For 14 films with (100) faces that contain carbon, work function and surface energy were calculated with PBE using VASP. The results are tabulated below.

```
crystal,crystal structure,film,work function (eV),surface energy (J/m²)
CrTeC(100),Pmn2_1,5.1 Å,4.491,0.56
Si2GeSnC2(100),I-4m2,7.0 Å,4.537,1.18
LaNi2B2C(100),I4/mmm,7.6 Å,3.743,1.65
YNi2B2C(100),I4/mmm,7.1 Å,4.096,2.14
Hf4CN(100),Cmmm,7.6 Å,3.621,2.38
Ti4CN(100),Cmmm,3.5 Å,3.777,2.51
Nb2CN(100),Imm2,6.0 Å,3.950,2.65
Ti3CN2(100),P2_1/m,10.5 Å,3.860,2.90
TaNbC2(100),C2/m,6.3 Å,4.012,3.14
Ta6SiC5(100),C2/m,4.9 Å,4.083,3.21
Ta4NbC5(100),C2/m,13.7 Å,4.192,3.25
Hf3CN2(100),C2/m,14.6 Å,3.379,3.38
VWC(100),Pmn2_1,5.9 Å,4.208,3.45
ZrTa5C6(100),C2/m,4.8 Å,4.170,3.61
```

ZrTa5C6(100) has the highest surface energy in the table, 3.61 J/m². The lowest surface energy, 0.56 J/m², belongs to CrTeC(100). There is no evident relation between the surface energy and the work function among the crystals listed. Of the crystals listed, 4 contain tantalum. Their mean surface energy is 3.30 J/m², compared with 2.28 J/m² for the others.